# Density and volume per atom of crystals that contain tellurium

For 12 crystals that contain tellurium, the table reports the density and volume per atom. These are calculated values: the unnamed code was used with PBE+D3(BJ) throughout. Please keep in mind that the mean atomic mass follows from the formula alone and did not come out of the calculations.

| crystal | structure | mean atomic mass (u) | density (g/cm³) | volume per atom (Å³) |
|---|---|---|---|---|
| Al3GaTeSe3 | Cm | 64.4 | 4.12 | 25.97 |
| SnTeICl | Cm | 102.2 | 4.85 | 34.98 |
| Sn2TeS3 | P2_1/m | 76.9 | 5.10 | 25.03 |
| Sc4Te3Se3 | Pm | 80.0 | 5.77 | 23.03 |
| InSbTeSe2 | R3m | 104.4 | 6.30 | 27.50 |
| ZrTe2 | Pa-3 | 115.5 | 6.52 | 29.41 |
| ZrTi2SnTe8 | P2/m | 110.5 | 6.54 | 28.09 |
| Bi4Te3Se3 | Pm | 145.6 | 7.91 | 30.54 |
| Bi4Te3 | R-3m | 174.1 | 8.54 | 33.86 |
| WMoTe4 | Cm | 131.7 | 8.97 | 24.39 |
| W3MoTe8 | Pm | 139.0 | 9.36 | 24.68 |
| TaTe2 | Pnma | 145.4 | 9.46 | 25.53 |

As a general tendency, the density is higher where the mean atomic mass is higher. Not every pair follows the trend. Bi4Te3Se3, whose mean atomic mass is higher than that of WMoTe4 (145.6 u versus 131.7 u), has a density of 7.91 g/cm³, which is lower than the 8.97 g/cm³ found for WMoTe4. The greater room taken up by the atoms of Bi4Te3Se3 accounts for its lower density. At 30.54 Å³ per atom against 24.39 Å³ for WMoTe4, this outweighs the effect of the heavier atoms in Bi4Te3Se3.